So far, 10 films with (11-20) faces have been calculated with PET-OMAD-S in UPET, and their surface energy and mean nearest-neighbour distance are listed in the table.

```
crystal         crystal structure    film  surface energy (J/m²)  mean nearest-neighbour distance (Å)
ScAlN2(11-20)                 R3m   9.8 Å                  1.467                                1.913
MgO(11-20)               wurtzite   6.6 Å                  1.474                                1.927
TaNbN2(11-20)               P-6m2   5.8 Å                  2.897                                2.088
TaN(11-20)                WC type   8.8 Å                  3.045                                2.133
NbC(11-20)               P6_3/mmc   7.8 Å                  3.119                                2.139
GaBSb2(11-20)                 R3m   6.0 Å                  0.470                                2.228
MgS2(11-20)                  R-3m  21.9 Å                  0.653                                2.240
GaInSb2(11-20)               P3m1   8.9 Å                  0.393                                2.682
AlAg(11-20)                  R-3m   7.3 Å                  1.147                                2.708
AgSbTe2(11-20)               R-3m   8.6 Å                  0.393                                2.815
```

Among these crystals, AgSbTe2(11-20) has the largest mean nearest-neighbour distance (2.815 Å) and ScAlN2(11-20) the smallest (1.913 Å). Looking across the table, surface energy tends to fall as mean nearest-neighbour distance rises, although the trend is not strict. Against this trend, NbC(11-20) has a larger mean nearest-neighbour distance than ScAlN2(11-20) (2.139 Å and 1.913 Å), but its surface energy of 3.119 J/m² is higher than the 1.467 J/m² of ScAlN2(11-20).